Elastic constant C44 and elastic constant C12 for a set of elemental crystals

All values in the table are calculated. They cover the elastic constant C44 and elastic constant C12 of 10 elemental crystals and come from r2SCAN runs in GPAW.

| crystal | C44 (GPa) | C12 (GPa) |
|---|---|---|
| Sr (bcc) | 9.12 | 10.31 |
| Si (diamond) | 80.82 | 61.17 |
| Mo (bcc) | 105.91 | 162.71 |
| S (P3_121) | 5.18 | 3.60 |
| Pb (hcp) | 5.53 | 40.97 |
| Al (P6_3/mmc) | 33.64 | 66.98 |
| Ba (bcc) | 9.29 | 6.43 |
| W (bcc) | 150.53 | 196.79 |
| K (bcc) | 2.75 | 3.41 |
| Ti (bcc) | 6.49 | 83.58 |

- In most cases a crystal with a higher elastic constant C12 also has a higher elastic constant C44.
- Not every pair fits. Pb has an elastic constant C12 of 40.97 GPa and Ba one of 6.43 GPa, yet the elastic constant C44 of Pb (5.53 GPa) is lower than that of Ba (9.29 GPa).
- W has the highest elastic constant C44 in the table (150.53 GPa), and K the lowest elastic constant C44 (2.75 GPa).